This table gathers 11 crystals that contain copper and gives the formation energy and volume per atom of each, as PBE predicts them in GPAW 26.7.0.

\begin{tabular}{lrrr}
\hline
crystal & structure & formation energy (eV/atom) & volume per atom (Å³) \\
\hline
Cu3Ir & Fm-3m & 0.1967 & 12.8 \\
CoCu2Ag & P4/mmm & 0.1833 & 13.3 \\
Li2Cd4CuAu & R3m & -0.2014 & 17.9 \\
Cu3Br4F2 & I4/mmm & -0.7009 & 23.7 \\
KZrCuS3 & Cmcm & -1.3009 & 22.1 \\
Cu2Ir & CdI2 type & 0.0660 & 13.1 \\
In2Cu2TeSe2S & C2 & -0.4075 & 25.8 \\
Cu2SnO3 & Cc & -0.7416 & 14.5 \\
MgCu2Sn & P6\_3/mmc & -0.0790 & 17.0 \\
CuAu5 & R32 & 0.0056 & 17.4 \\
GaCuAsBr & I2\_12\_12\_1 & -0.2414 & 24.9 \\
\hline
\end{tabular}

Sort the crystals by volume per atom, and their formation energies mostly run the other way. With a volume per atom of 17.9 Å³, Li2Cd4CuAu outranks Cu2SnO3 at 14.5 Å³. Its formation energy, however, comes out higher: -0.2014 eV/atom for Li2Cd4CuAu against -0.7416 eV/atom for Cu2SnO3. The largest volume per atom belongs to In2Cu2TeSe2S (25.8 Å³) and the smallest to Cu3Ir (12.8 Å³). Some of these crystals exist only on paper, and calculations of this kind do not reveal which of them can be made.